Log entry, crystals that contain silver: minimum optical phonon frequency, volume per atom and maximum zone-centre phonon frequency without LO shift

We ran PBE+D3(BJ) calculations in CP2K on 10 crystals that contain silver and collected their minimum optical phonon frequency, volume per atom and maximum zone-centre phonon frequency without LO shift in the table below.

| crystal | min. optical phonon at Γ (cm⁻¹) | volume per atom (Å³) | max. phonon at Γ, no LO shift (cm⁻¹) |
|---|---|---|---|
| AgAsS2 (R-3m) | 78.17 | 18.491 | 269.26 |
| Ag3Au (Cu3Au type) | 107.72 | 16.877 | 178.95 |
| Ag2HgGe (F-43m) | 65.81 | 18.871 | 115.32 |
| RbAgI2 (P-3m1) | 47.07 | 36.815 | 102.16 |
| InAgS2 (R-3m) | 71.93 | 19.645 | 262.88 |
| LiAgO (half-Heusler) | 102.60 | 12.570 | 259.90 |
| CaAgAs (P-62m) | 80.48 | 20.855 | 244.15 |
| AgBiS2 (R-3m) | 73.40 | 21.796 | 251.05 |
| Ag2BrCl (P4/mmm) | 28.78 | 22.336 | 160.58 |
| LiAgS (half-Heusler) | 165.13 | 17.034 | 279.42 |

On the whole, the volume per atom goes down as the minimum optical phonon frequency goes up. Expect some exceptions. For CaAgAs and Ag2HgGe the rule breaks down. The minimum optical phonon frequency is 80.48 cm⁻¹ for CaAgAs and 65.81 cm⁻¹ for Ag2HgGe, while the volume per atom is 20.855 Å³ for CaAgAs and 18.871 Å³ for Ag2HgGe, so the volume per atom of CaAgAs is larger. The volume per atom ranges from 12.570 Å³ for LiAgO up to 36.815 Å³ for RbAgI2.